## Computed effective electron mass and band gap of crystals that contain oxygen

The following effective electron mass and band gap of 13 crystals that contain oxygen were calculated with VASP at the mBJ level. Structures used here come from an earlier relaxation with r2SCAN.

| crystal | structure | electron mass (mₑ) | band gap (eV) |
|---|---|---|---|
| CaZnC2O6 | R-3 | 1.58 | 6.6 |
| SrHfAl2O6 | R32 | 0.81 | 5.1 |
| BaCaHf2O6 | Pmm2 | 0.75 | 5.0 |
| SnTe2O6 | Pa-3 | 0.66 | 5.0 |
| SiO2 | P6_222 | 0.57 | 8.6 |
| GaBO3 | R-3c | 0.55 | 6.4 |
| CdBi2O6 | Pmn2_1 | 0.51 | 0.8 |
| Na2Zn2O3 | P2_1/c | 0.43 | 3.2 |
| Si2SnCO8 | Imm2 | 0.42 | 4.0 |
| TlBO3 | R-3c | 0.41 | 2.1 |
| NaLaSn2O6 | I-42m | 0.41 | 3.7 |
| MgGeO3 | R32 | 0.41 | 4.9 |
| AlInO3 | R-3 | 0.37 | 4.4 |

In general, the effective electron mass is larger where the band gap is larger. AlInO3 and CdBi2O6 go against this tendency: AlInO3 has the larger band gap (4.4 eV against 0.8 eV), yet its effective electron mass is smaller (0.37 mₑ against 0.51 mₑ). CaZnC2O6 has the largest effective electron mass in the table (1.58 mₑ), and AlInO3 has the smallest effective electron mass (0.37 mₑ).